## Calculated mean nearest-neighbour distance, minimum direct gap and effective hole mass of crystals that contain scandium

Listed below are the mean nearest-neighbour distance, minimum direct gap and effective hole mass of 8 crystals that contain scandium. All values were obtained from PBE calculations in CP2K.

| crystal | structure | mean nearest-neighbour distance (Å) | minimum direct gap (eV) | hole mass (mₑ) |
|---|---|---|---|---|
| ScAl2N3 | P6_3mc | 1.9329 | 3.2 | 2.09 |
| Cs2LiScCl6 | R-3m | 2.7639 | 3.8 | 1.97 |
| LaScB2O6 | R-3 | 1.5739 | 4.6 | 1.78 |
| ScAgO2 | R-3m | 2.1125 | 3.0 | 0.74 |
| Sc2AlN3 | R3 | 2.0028 | 2.3 | 0.52 |
| ScAlGaN3 | Imm2 | 2.0896 | 2.0 | 0.49 |
| ScGaInN3 | Imm2 | 2.1874 | 1.2 | 0.47 |
| Sc2AlN3 | Immm | 2.1399 | 1.6 | 0.39 |

ScAl2N3 has the largest effective hole mass of all entries, 2.09 mₑ, while Sc2AlN3 (Immm) has the smallest effective hole mass, 0.39 mₑ. The effective hole mass tends to increase with the minimum direct gap: crystals whose minimum direct gap is larger mostly have a larger effective hole mass. An exception is LaScB2O6: its minimum direct gap is larger than that of ScAl2N3 (4.6 eV against 3.2 eV), yet its effective hole mass is smaller (1.78 mₑ against 2.09 mₑ).

It cannot be concluded from these calculations that all of the crystals can be made. Some have not been realized outside computation.